### Computed energy above the bulk, mean nearest-neighbour distance and band gap of single layers that contain sulfur

The values below were calculated, not measured. They cover energy above the bulk, mean nearest-neighbour distance and band gap for 12 single layers that contain sulfur and were obtained with PBE+D3(BJ) in VASP 6.6.1.

| crystal | energy above the bulk (J/m²) | mean nearest-neighbour distance (Å) | band gap (eV) |
|---|---|---|---|
| In2Sb2Te3S3 | 0.371 | 2.7204 | 0.3 |
| Sb4Se5S | 0.536 | 2.6894 | 0.9 |
| Hf4Te4SeS3 | 0.433 | 2.6608 | 0.0 |
| ZrHfTe2S2 | 0.437 | 2.6498 | 0.0 |
| ZrHfTeS3 | 0.390 | 2.5909 | 0.0 |
| ZrHf2Se2S4 | 0.400 | 2.5685 | 0.8 |
| PtSnTeSeS2 | 0.462 | 2.5335 | 0.3 |
| ScNbPS2 | 0.555 | 2.4845 | 0.0 |
| W4TeS7 | 0.539 | 2.4359 | 1.7 |
| NbAsS4 | 0.435 | 2.3947 | 0.0 |
| Mg2SiSe6S | 0.331 | 2.3342 | 0.8 |
| BeSnS2 | 0.398 | 2.2186 | 1.6 |

Sorting by mean nearest-neighbour distance gave no clear order in energy above the bulk. In energy above the bulk, the table spanned 0.331 J/m² (Mg2SiSe6S) to 0.555 J/m² (ScNbPS2).